The band gap and surface energy of films with (110) faces

The following table gives calculated values for 7 films with (110) faces: the band gap and surface energy, obtained with PBE in the unnamed code.

```
crystal         crystal structure    film  band gap (eV)  surface energy (J/m²)
Mo(110)                       bcc  20.1 Å           0.00                  2.929
NbN(110)                   I4_1md  17.5 Å           0.27                  2.698
Hf3TiC2N2(110)               P4mm   4.5 Å           0.00                  1.609
ZnAgPt2(110)               P4/mmm   8.1 Å           0.00                  1.367
Si2GeC(110)                Pmc2_1   9.0 Å           0.69                  0.684
TiO2(110)                    C2/m   7.2 Å           2.84                  0.528
ZnS(110)              zinc blende   3.9 Å           2.81                  0.315
```

Crystals with a higher surface energy tend to have a smaller band gap, though not without exception. Not every pair follows the tendency. NbN(110) has the higher surface energy (2.698 J/m², compared with 1.367 J/m² for ZnAgPt2(110)), yet its band gap is larger (0.27 eV, compared with 0.00 eV).